We run PBEsol calculations in FLEUR MaX-R8.1 on 7 crystals with the zinc-blende structure and collect their band gap and effective electron mass in the table below. We take the crystal structures as relaxed beforehand with r2SCAN, and compute everything here on top of them. The mean atomic mass in the table doesn't come from the calculations. We get it straight from the formula.

| crystal | band gap (eV) | mean atomic mass (u) | electron mass (mₑ) |
|---|---|---|---|
| SiSn | 0.440 | 73.40 | 0.13 |
| SiGe | 0.470 | 50.36 | 0.27 |
| TiC | 0.386 | 29.94 | 0.51 |
| GaAs | 0.398 | 72.32 | 0.02 |
| SiC | 1.242 | 20.05 | 0.29 |
| AlAs | 1.344 | 50.95 | 0.31 |
| BAs | 1.093 | 42.87 | 0.29 |

The band gap runs from 0.386 eV for TiC up to 1.344 eV for AlAs. Effective electron mass goes up and down with no clear relation to band gap in these crystals. We change a single element down the group, and the band gap follows no single direction: BAs 1.093 eV, AlAs 1.344 eV, GaAs 0.398 eV.